## Results: volume per atom and density of states near the Fermi level of crystals that contain cadmium

In the table, 8 crystals that contain cadmium are listed together with their volume per atom and density of states near the Fermi level, obtained from r2SCAN calculations performed in the unnamed code.

| crystal | volume per atom (Å³) | DOS within 0.2 eV of the Fermi level (states/eV per atom) |
|---|---|---|
| LaCdGe (P6_3mc) | 25.789 | 0.688 |
| Ga2CdBi2 (Cmmm) | 26.773 | 0.473 |
| Cd4Ni (I4/mmm) | 21.936 | 0.454 |
| AlCd (R-3m) | 19.387 | 0.343 |
| Cd3HgSe4 (R-3m) | 23.192 | 0.323 |
| MgCd (CsCl type) | 20.914 | 0.313 |
| Al2CdAg5 (Pmm2) | 17.090 | 0.248 |
| Cd2BiCl (R3m) | 34.934 | 0.177 |

No tendency linking the volume per atom to the density of states near the Fermi level could be identified from these data.